## Calculated minimum optical phonon frequency, maximum zone-centre phonon frequency without LO shift and mean nearest-neighbour distance for crystals of four elements

Below are the minimum optical phonon frequency, maximum zone-centre phonon frequency without LO shift and mean nearest-neighbour distance of 11 crystals of four elements. None of these values is measured: each was calculated with PET-OMat-S, using UPET.

```
crystal      structure  min. optical phonon at Γ (cm⁻¹)  max. phonon at Γ, no LO shift (cm⁻¹)  mean nearest-neighbour distance (Å)
CoNiAu2Sn4        P2/m                               56                                226.38                                 2.64
GePbSeS           Pmm2                              -98                                228.73                                 2.74
MnFe2Ni5Pd4       Pmmm                               86                                251.30                                 2.57
YHfNbAl           Pmm2                               69                                267.35                                 3.01
In4SbAs2P          R3m                               29                                288.42                                 2.67
Hf2SiGeSe2       P-4m2                               86                                300.77                                 2.71
Y2AlGaP4            Cm                               39                                390.07                                 2.47
Al2Cu2Se3S          C2                               59                                394.47                                 2.34
HfNb2CN2          P3m1                              108                                597.24                                 2.24
La2YAlO6        P4/mmm                             -265                                820.16                                 2.12
YVPb2O6           Amm2                               46                                821.04                                 2.01
```

- Crystals with a larger mean nearest-neighbour distance tend to have a lower maximum zone-centre phonon frequency without LO shift, although the trend is not perfect.
- YHfNbAl and CoNiAu2Sn4 go against this tendency. The mean nearest-neighbour distance is larger for YHfNbAl (3.01 Å) than for CoNiAu2Sn4 (2.64 Å), whereas the maximum zone-centre phonon frequency without LO shift of YHfNbAl, 267.35 cm⁻¹, is higher than that of CoNiAu2Sn4, 226.38 cm⁻¹.
- The mean nearest-neighbour distance ranges from 2.01 Å for YVPb2O6 to 3.01 Å for YHfNbAl.

Look down the phonon frequencies in the table above. A negative number there stands for an imaginary frequency, and this tells us that the structure is unstable in this form.